Calculated distance to the site's neighbours and change in volume per atom of point defects in crystals that contain germanium

For 11 point defects in crystals that contain germanium, the distance to the site's neighbours and change in volume per atom were computed with SevenNet-l3i5, using SevenNet. The results are given in the table.

| crystal | crystal structure | defect | mean distance to neighbours (Å) | change in volume (%) |
|---|---|---|---|---|
| Si2GeN4 | I-42d | B-doped, cell of 28 atoms | 1.607 | −2.5 |
| Si5GeN8 | Pm | 12.5% C | 1.816 | 2.9 |
| SiGeSnN4 | Pm | Al-doped, cell of 28 atoms | 1.897 | 2.4 |
| Si8GeC7 | Pm | 6.25% P | 1.901 | −0.5 |
| Si2Ge3Sn | I-4m2 | C-doped, +1% biaxial strain in the (001) plane, cell of 30 atoms | 2.140 | −2.7 |
| GeSn3O8 | P2/m | In-doped, cell of 24 atoms | 2.155 | 1.4 |
| Si6GeC | P3m1 | Al-doped, cell of 32 atoms | 2.376 | −0.6 |
| Si9Ge | I-4 | Al-doped, cell of 40 atoms | 2.450 | 0.6 |
| Si6Ge5C | P3m1 | Al-doped, cell of 36 atoms | 2.471 | 0.8 |
| GeS2 | I-42d | 12.5% Te | 2.599 | 6.4 |
| SiGe3Sn4 | P3m1 | 6.25% In, +3% biaxial strain in the (0001) plane | 2.745 | 0.0 |

- Of all the crystals listed, SiGe3Sn4 with 6.25% In has the largest distance to the site's neighbours, at 2.745 Å. The smallest value belongs to B-doped Si2GeN4, at 1.607 Å.
- Knowing the distance to the site's neighbours of a crystal in this table tells you little about its change in volume per atom.
- The mean distance to the site's neighbours is 1.773 Å for the 3 crystals that contain nitrogen and 2.355 Å for all others.
- C-doped Si2Ge3Sn and In-doped GeSn3O8 have nearly the same distance to the site's neighbours (2.140 Å and 2.155 Å) but clearly different changes in volume per atom: −2.7 % and 1.4 %.